Calculated here with r2SCAN+rVV10 in VASP: band gap, formation energy and lattice parameter c of 6 crystals of space group Amm2 that contain selenium, one row per crystal.

```
crystal  band gap (eV)  formation energy (eV/atom)  c (Å)
Pb2SeS           1.161                       -0.66  11.86
Cd2SeS           0.275                       -0.57  12.63
SnPbSeS          0.804                       -0.56  11.78
SnPbSe2          0.601                       -0.55  11.91
Sn2SeS           0.355                       -0.49  11.65
Ge2SeS           0.537                       -0.20  11.04
```

Range of lattice parameter c: from 11.04 Å for Ge2SeS up to 12.63 Å for Cd2SeS. On the whole, formation energy and lattice parameter c move in opposite directions. Where the formation energy is higher, the lattice parameter c is mostly smaller. An exception is Cd2SeS against Pb2SeS. Its formation energy is higher (-0.57 eV/atom against -0.66 eV/atom), yet its lattice parameter c is larger (12.63 Å against 11.86 Å). Each step down the group increases the lattice parameter c, as the series Ge2SeS 11.04 Å, Sn2SeS 11.65 Å, Pb2SeS 11.86 Å shows.